Films with (010) faces compared by band gap and surface energy

The table below lists the calculated band gap and surface energy of 10 films with (010) faces. All values were obtained with PBEsol in GPAW 26.7.0.

```
crystal         crystal structure    film  band gap (eV)  surface energy (J/m²)
RbC2N3(010)                  Pbcm   9.8 Å           4.42                    0.1
GaInS3(010)                    Cc   6.7 Å           1.63                    0.4
AlGa2InS6(010)                 Cm   5.5 Å           1.61                    0.4
YS2(010)                     C2/m   6.4 Å           1.55                    0.8
Sn2Pb3S5(010)                C2/m  11.7 Å           0.95                    0.2
YNi(010)                     Pnma   4.1 Å           0.00                    1.4
Ni2SiGe(010)               Pmn2_1  15.8 Å           0.00                    2.0
Sb4Te3Se3(010)               C2/m   6.2 Å           0.00                    0.5
PtIrSi2(010)               P2_1/m   7.1 Å           0.00                    2.2
AlBP2(010)                     Cm   8.3 Å           0.00                    0.8
```

The band gap and the surface energy tend to move in opposite directions: a larger band gap usually comes with a lower surface energy. Against this trend, GaInS3(010) has a larger band gap than Sn2Pb3S5(010) (1.63 eV versus 0.95 eV), and still the surface energy of GaInS3(010) is higher: 0.4 J/m² against 0.2 J/m².